PBEsol calculations in the unnamed plane-wave code give the mean nearest-neighbour distance, formation energy and density of the 9 crystals of space group P-3m1 listed here. The mean atomic mass needs no calculation beyond the formula.

| crystal | mean nearest-neighbour distance (Å) | mean atomic mass (u) | formation energy (eV/atom) | density (g/cm³) |
|---|---|---|---|---|
| WMo2S9 | 2.31 | 55.4 | −0.043 | 3.69 |
| SrMg2As2 | 2.77 | 57.2 | −0.962 | 3.87 |
| SiGe3 | 2.41 | 61.5 | 0.016 | 4.64 |
| WMo2Se9 | 2.43 | 90.5 | 0.199 | 5.16 |
| Ti4In2SiO | 2.44 | 58.1 | −0.825 | 5.99 |
| Ti4In2BO | 2.34 | 56.0 | −0.932 | 6.20 |
| Ag2AuCl3 | 2.72 | 86.5 | −0.204 | 7.11 |
| Ga2Ni | 2.45 | 66.0 | −0.188 | 7.93 |
| AgAu2Sn3 | 2.80 | 143.0 | −0.159 | 10.55 |

Of all entries, AgAu2Sn3 has the highest density (10.55 g/cm³) and WMo2S9 the lowest (3.69 g/cm³). In most cases, the crystals with the higher mean atomic mass also have the higher density. Compare SiGe3 with Ti4In2BO: mean atomic mass 61.5 u against 56.0 u, density 4.64 g/cm³ against 6.20 g/cm³. The mean atomic mass of SiGe3 is higher, and still its density is lower. Volume per atom explains the result: 22.0 Å³ for SiGe3 and 15.0 Å³ for Ti4In2BO. Since density is mean atomic mass over this volume, SiGe3 is less dense despite its heavier atoms.